## Calculated ionisation energy and mean nearest-neighbour distance of films with (010) faces that contain oxygen

For each of 13 films with (010) faces that contain oxygen, we calculated the ionisation energy and mean nearest-neighbour distance with r2SCAN, using VASP, and the results are collected in the table below.

```
crystal         crystal structure    film  ionisation energy (eV)  mean nearest-neighbour distance (Å)
LiBO2(010)                 P2_1/c  10.9 Å                     6.7                               1.4856
SiO2(010)                      Cc   8.7 Å                     6.7                               1.5690
V2O5(010)                    Pmmn  17.5 Å                     6.9                               1.6974
TaVO5(010)                 P2_1/m   5.6 Å                     7.2                               1.7715
Li5AlO4(010)                 Pmmn   9.6 Å                     5.0                               1.8213
TiO2(010)                    Pbcn   8.4 Å                     7.5                               1.8431
TaNbO5(010)                P2_1/m   5.7 Å                     6.4                               1.8688
HfGeO4(010)                  Cmmm   6.6 Å                     7.8                               1.8978
MgZnO2(010)                    Cm   4.9 Å                     5.8                               1.9002
Zr2HfTiO8(010)               Cmmm   6.8 Å                     7.6                               1.9514
HfSnO4(010)                  Pnc2   9.8 Å                     7.9                               2.0015
ZrHfO4(010)                    Pc  10.1 Å                     7.3                               2.0564
Sr2PdO3(010)                 Immm   4.0 Å                     3.4                               2.1405
```

The mean nearest-neighbour distance ranges from 1.4856 Å for LiBO2(010) up to 2.1405 Å for Sr2PdO3(010). The mean nearest-neighbour distance and the ionisation energy seem to vary independently in this set of crystals, with no clear pattern linking them. The mean nearest-neighbour distance of Li5AlO4(010), 1.8213 Å, is close to the 1.8431 Å of TiO2(010), but the two crystals are clearly apart in ionisation energy, with 5.0 eV and 7.5 eV.